The mean nearest-neighbour distance, density and density of states near the Fermi level in this table were calculated for 11 crystals of space group P4/mmm with AM05. The calculations were run in VASP 6.6.1. The mean atomic mass follows from the formula, so it is not a calculated result.

| crystal | mean nearest-neighbour distance (Å) | density (g/cm³) | DOS within 0.2 eV of the Fermi level (states/eV per atom) | mean atomic mass (u) |
|---|---|---|---|---|
| In2Ag | 2.882 | 8.355 | 0.327 | 112.50 |
| In2Au | 2.869 | 10.444 | 0.335 | 142.20 |
| Ga2TeS | 2.768 | 5.839 | 0.320 | 74.78 |
| In2Cu | 2.725 | 7.812 | 0.344 | 97.73 |
| La2Y2O | 2.651 | 6.316 | 1.184 | 94.33 |
| TaPtSi2 | 2.649 | 12.572 | 0.493 | 108.05 |
| In2Co | 2.641 | 8.486 | 0.679 | 96.19 |
| ZnNiRu2 | 2.560 | 10.792 | 1.270 | 81.55 |
| TiNbPC | 2.325 | 5.929 | 0.489 | 45.94 |
| Ba2TiNbO6 | 2.171 | 6.418 | 0.203 | 51.14 |
| TaVC2 | 2.146 | 10.655 | 0.487 | 63.98 |

Crystals with a larger mean nearest-neighbour distance mostly also have a higher mean atomic mass. Not every pair follows the pattern. For Ga2TeS and TaPtSi2, the mean nearest-neighbour distances are 2.768 Å and 2.649 Å, so Ga2TeS has the larger mean nearest-neighbour distance, yet the mean atomic masses are 74.78 u and 108.05 u, and the mean atomic mass of Ga2TeS is the lower one. The mean nearest-neighbour distance is largest for In2Ag and smallest for TaVC2, with values of 2.882 Å and 2.146 Å.